### Lattice parameter b and lattice parameter a in crystals of space group Pm that contain carbon

Using GFN1-xTB as implemented in tblite 0.8.0, the lattice parameter b and lattice parameter a were computed for 11 crystals of space group Pm that contain carbon. The table summarizes these values.

| crystal | b (Å) | a (Å) |
|---|---|---|
| Si3GeC4 | 2.6949 | 6.458 |
| TaSi8SnC10 | 3.1422 | 5.523 |
| HfSi5C6 | 3.2265 | 5.608 |
| Si6GeC5 | 3.3044 | 5.790 |
| Si3Ge2C | 3.7242 | 6.457 |
| Si6SnC | 3.8439 | 6.297 |
| Ge12SnC3 | 3.9056 | 6.633 |
| Si8Ge7C | 3.9678 | 6.781 |
| Si10GeSn4C | 3.9679 | 6.708 |
| SiGe10Sn4C | 3.9752 | 7.081 |
| Ge6SnC | 4.0103 | 6.738 |

The values of lattice parameter a span the interval between TaSi8SnC10, at 5.523 Å, and SiGe10Sn4C, at 7.081 Å. In general, the lattice parameter b is larger where the lattice parameter a is larger, with some exceptions. Not every pair follows this rule. With 6.458 Å against 5.790 Å, Si3GeC4 has a larger lattice parameter a than Si6GeC5, but its lattice parameter b is smaller: 2.6949 Å compared with 3.3044 Å. The 8 crystals that contain germanium have a mean lattice parameter a of 6.581 Å, compared with 5.809 Å for the others. The crystals Si3GeC4 and Si3Ge2C have nearly the same lattice parameter a (6.458 Å and 6.457 Å), but clearly different values of lattice parameter b (2.6949 Å and 3.7242 Å).